The volume per atom and density in this table were calculated for 14 crystals that contain cobalt with MEAM. The calculations were run in LAMMPS.

| crystal | structure | volume per atom (Å³) | density (g/cm³) |
|---|---|---|---|
| CoPt | Pmma | 13.5 | 15.60 |
| CoPd | P3m1 | 13.1 | 10.50 |
| Al4Co3 | Cm | 12.9 | 5.22 |
| Co2Pd | Immm | 12.5 | 9.96 |
| Co5Pd | P4/mmm | 11.7 | 9.47 |
| AlCo | CsCl type | 11.7 | 6.10 |
| Fe7Co | P2/m | 11.7 | 8.01 |
| Fe4Co3Ni | Cmmm | 11.6 | 8.20 |
| Fe2CoNi | P4mm | 11.6 | 8.21 |
| Fe5Co3 | C2/m | 11.5 | 8.22 |
| MnFeCoNi | P2/m | 11.5 | 8.25 |
| Mn3Co2Ni7 | P2/m | 11.3 | 8.52 |
| FeCo2Ni | P4/mmm | 11.2 | 8.60 |
| MnCo3 | Pmmm | 11.2 | 8.59 |

The density does not follow the volume per atom in any clear way here. In these tables, density is computed as mean atomic mass divided by volume per atom. The factor 1.6605 converts from u per Å³ to g/cm³. For the 5 crystals in the table that contain nickel, the mean volume per atom comes to 11.4 Å³. The remaining crystals have a mean of 12.2 Å³.